## Data: band gap and electron affinity of films with (110) faces

6 films with (110) faces, band gap and electron affinity. All values calculated with HSE06 in Quantum ESPRESSO. Before these calculations, all structures had been relaxed with PBEsol.

```
crystal    crystal structure              film  band gap (eV)  electron affinity (eV)
BP(110)          zinc blende             8.0 Å           1.39                    4.83
Si(110)              diamond  11.5 Å, H-capped           1.62                    3.47
AlP(110)         zinc blende             3.9 Å           3.05                    3.53
KHS(110)              Pmc2_1             4.1 Å           3.85                    1.11
RbBr(110)          rock salt            14.5 Å           4.90                    1.35
NaCl(110)          rock salt            11.9 Å           5.59                    1.59
```

The band gap of NaCl(110), 5.59 eV, is the largest in the table. That of BP(110), 1.39 eV, is the smallest. In most cases, the larger the band gap, the smaller the electron affinity. NaCl(110) and KHS(110) depart from this. The band gap of NaCl(110) is larger (5.59 eV against 3.85 eV), but its electron affinity is larger (1.59 eV against 1.11 eV).